Calculated work function and surface energy of films with (0001) faces

The work function and surface energy reported here for 15 films with (0001) faces are calculated values. I obtained them with r2SCAN, as implemented in the unnamed plane-wave code, and list them in the table.

```
crystal         crystal structure    film  work function (eV)  surface energy (J/m²)
Co(0001)                      hcp  14.1 Å                5.00                   2.26
Ti3Ga(0001)              P6_3/mmc   6.9 Å                4.13                   2.13
Ti(0001)                   P6/mmm   9.3 Å                3.36                   2.04
WSiGe(0001)                P3_212   8.9 Å                4.32                   1.62
AlGa8Ni6(0001)                R-3   9.7 Å                4.45                   1.59
Ga3Pt2(0001)                P-3m1  10.5 Å                4.41                   1.20
MoSiSn(0001)               P3_212   4.7 Å                4.46                   1.15
ThCd3(0001)              P6_3/mmc   7.3 Å                3.64                   1.03
Ag(0001)                 P6_3/mmc   7.1 Å                4.42                   0.89
LiAg3(0001)              P6_3/mmc  11.7 Å                4.02                   0.85
MgCuO3(0001)                  R-3  18.2 Å                7.72                   0.84
InMo3Te3(0001)             P6_3/m   6.9 Å                4.52                   0.81
MoPb2(0001)                P6_222  10.1 Å                4.16                   0.67
Te(0001)                   P3_221  17.9 Å                4.82                   0.47
Na3Bi(0001)              P6_3/mmc   8.4 Å                3.90                   0.38
```

Across this set, the surface energy does not follow the work function in any clear way. The mean surface energy is 1.64 J/m² among the 3 crystals that contain gallium and 1.08 J/m² among those that do not. A similar work function does not imply a similar surface energy here. The work function of AlGa8Ni6(0001) is 4.45 eV and that of InMo3Te3(0001) is 4.52 eV, but their surface energies are 1.59 J/m² and 0.81 J/m².